## Calculated minimum direct gap, ionisation energy and electron affinity of films with (010) faces

This table contains 10 films with (010) faces together with their minimum direct gap, ionisation energy and electron affinity, each calculated with r2SCAN as implemented in GPAW 26.7.0. The calculations used crystal structures that had been relaxed with PBEsol.

```
crystal           crystal structure                    film  minimum direct gap (eV)  ionisation energy (eV)  electron affinity (eV)
Si5Ge(010)                     Imm2         5.8 Å, H-capped                      1.7                   4.870                     3.2
CaAgSb(010)                    Pnma                   4.6 Å                      0.7                   4.006                     3.3
Zn2Cd2TeSe3(010)                 Cm                   6.3 Å                      2.3                   5.843                     3.6
Al2GaIn2P5(010)                  Cm                   4.0 Å                      2.4                   5.924                     3.6
Si3Sn(010)                     Fmm2        19.2 Å, H-capped                      0.7                   4.400                     3.8
CuAsS(010)                     Pnma                   5.6 Å                      1.1                   5.072                     4.0
AlGa2AsP2(010)                 Imm2                   7.8 Å                      1.9                   5.599                     4.2
RbInBr4(010)                 P2_1/c                  10.8 Å                      3.1                   7.079                     4.2
Ru2Te3S(010)                      –  13 Å, S at the surface                      0.7                   4.939                     4.8
Al2GaP3(010)                   Imm2                   5.8 Å                      0.9                   5.768                     5.0
```

Crystals with a higher ionisation energy tend to have a larger minimum direct gap, although not without exception. One deviation concerns Al2GaP3(010) and Si5Ge(010): with 5.768 eV against 4.870 eV, Al2GaP3(010) has the higher ionisation energy, yet its minimum direct gap, 0.9 eV, is smaller than the 1.7 eV of Si5Ge(010). The ionisation energy is almost equal for Zn2Cd2TeSe3(010) and Al2GaP3(010), at 5.843 eV and 5.768 eV. The minimum direct gap, in contrast, is 2.3 eV for Zn2Cd2TeSe3(010) and 0.9 eV for Al2GaP3(010).